### Work function and density of states near the Fermi level, films that contain gallium

The work function and density of states near the Fermi level of 18 films that contain gallium were calculated with r2SCAN, using the unnamed plane-wave code, and are given in the table. Geometries come from an earlier relaxation with PBE.

| crystal | crystal structure | film | work function (eV) | DOS within 0.2 eV of the Fermi level (states/eV per atom) |
|---|---|---|---|---|
| Al2GaNi3(11-20) | – | 8 Å, Ga at the surface | 4.522 | 0.574 |
| YTaGa6(100) | I4mm | 6.0 Å | 4.231 | 0.656 |
| AlGaPN(11-20) | R3m | 5.2 Å | 4.606 | 0.237 |
| Ga3Ge2(10-11) | R-3m | 7.9 Å | 4.240 | 0.383 |
| GaFe3(111) | Cu3Au type | 4.2 Å | 4.771 | 0.785 |
| Ga3Pd7(010) | C2/m | 8.2 Å | 4.642 | 0.400 |
| CaGa2(11-20) | P6_3/mmc | 9.0 Å | 3.870 | 0.627 |
| Mn3Ga2InNi6(10-10) | P-3m1 | 10.8 Å | 4.266 | 0.573 |
| GaAg2Sn(11-20) | P-6m2 | 4.8 Å | 4.442 | 0.415 |
| Al5GaCo(001) | – | 13 Å, Ga at the surface | 4.221 | 0.432 |
| SrAl2GaSi(11-20) | P-3m1 | 6.3 Å | 3.506 | 0.209 |
| LaGa2Ni(100) | Cmmm | 6.4 Å | 3.700 | 0.809 |
| Ga2Fe3Co5(110) | – | 10 Å, Ga at the surface | 4.604 | 0.341 |
| GaHg2PtPb2(11-20) | R-3m | 4.7 Å | 3.902 | 0.516 |
| La2AlGa3Ni2(100) | Cmmm | 8.5 Å | 3.823 | 0.944 |
| BaCaGa4P4(11-20) | P-3m1 | 5.9 Å | 3.979 | 0.351 |
| ZrGa3(100) | I4/mmm | 8.0 Å | 4.191 | 0.330 |
| SrZrGa2Ag2(100) | Imm2 | 6.4 Å | 3.325 | 0.737 |

Sorting by work function gives no clear trend in density of states near the Fermi level. The largest work function belongs to GaFe3(111) (4.771 eV), the smallest work function to SrZrGa2Ag2(100) (3.325 eV). With work function at 3.870 eV for CaGa2(11-20) and 3.823 eV for La2AlGa3Ni2(100), density of states near the Fermi level still separates them: 0.627 states/eV per atom and 0.944 states/eV per atom.